Table of volume per atom, formation energy and density for crystals of three elements

Below are 7 crystals of three elements. Their volume per atom, formation energy and density were computed at the revPBE level with SIESTA. One column is not a calculated result. The mean atomic mass follows from the formula of each crystal.

| crystal | volume per atom (Å³) | mean atomic mass (u) | formation energy (eV/atom) | density (g/cm³) |
|---|---|---|---|---|
| VInO4 (Cmcm) | 14.481 | 38 | -2.054 | 4.391 |
| TiVSi4 (Amm2) | 13.947 | 35 | -0.393 | 4.190 |
| Sr3V2O7 (I4/mmm) | 12.861 | 40 | -2.756 | 5.130 |
| TaRuC2 (P-6) | 11.509 | 77 | 0.356 | 11.039 |
| Zr3Ti2N5 (Immm) | 11.351 | 44 | -1.792 | 6.429 |
| CoNi7Si4 (P-3m1) | 11.238 | 49 | -0.444 | 7.168 |
| TaCrC2 (P-6) | 10.771 | 64 | 0.087 | 9.904 |

The volume per atom and the mean atomic mass are roughly opposed here. A larger volume per atom generally comes with a lower mean atomic mass. TaRuC2 and CoNi7Si4 run against this tendency. Although TaRuC2 has the larger volume per atom (11.509 Å³, compared with 11.238 Å³ for CoNi7Si4), its mean atomic mass of 77 u is higher than the 49 u of CoNi7Si4. For VInO4 the volume per atom is 14.481 Å³, the largest value in the table. For TaCrC2 it is 10.771 Å³, the smallest value. Of the crystals in the table, 3 contain vanadium. Their average volume per atom is 13.763 Å³. For the remaining crystals the average is 11.217 Å³.